Crystals of space group Cm: densities

The densities shown here for 18 crystals of space group Cm come from rVV10 calculations run in the unnamed plane-wave code. No calculation is involved in the mean atomic mass, which is taken from the formula.

| crystal | density (g/cm³) | mean atomic mass (u) |
|---|---|---|
| Mo4TeS7 | 5.20 | 61 |
| ZrHf3Se12 | 6.67 | 98 |
| Zr3TiSe4S4 | 4.41 | 64 |
| NbO2 | 5.49 | 42 |
| Sc4Te2Se3S | 4.56 | 70 |
| BiSb5Te6Se3 | 6.20 | 121 |
| Ge7SnTe4 | 5.21 | 95 |
| Ge3Sn3Te3SeS2 | 5.36 | 92 |
| Ga2Se3S2 | 4.30 | 63 |
| WMo3SeS7 | 5.67 | 65 |
| GeSb2Te2Se2 | 5.77 | 104 |
| Nb2W2MoS10 | 5.65 | 65 |
| GeSnSb4Te4Se4 | 5.82 | 107 |
| GeSnO2 | 5.44 | 56 |
| GaInSbP | 4.90 | 84 |
| Sc4Te2SeS3 | 4.11 | 61 |
| Hf2TeSe3 | 7.29 | 120 |
| Bi5SbTe9 | 7.15 | 154 |

The highest density in the table belongs to Hf2TeSe3 (7.29 g/cm³), the lowest to Sc4Te2SeS3 (4.11 g/cm³). Crystals with a higher mean atomic mass mostly have a higher density as well. Compared with NbO2, Sc4Te2Se3S has the higher mean atomic mass (70 u against 42 u), yet its density, at 4.56 g/cm³ against 5.49 g/cm³, is lower. Although the atoms of Sc4Te2Se3S are heavier, it is the less dense of the two because they take up more room, with a volume per atom of 25.63 Å³ against 12.60 Å³ for NbO2. Since density is the mean atomic mass divided by the volume per atom, this accounts for the difference. The 8 crystals that contain sulfur have a mean density of 4.91 g/cm³, the others one of 5.99 g/cm³.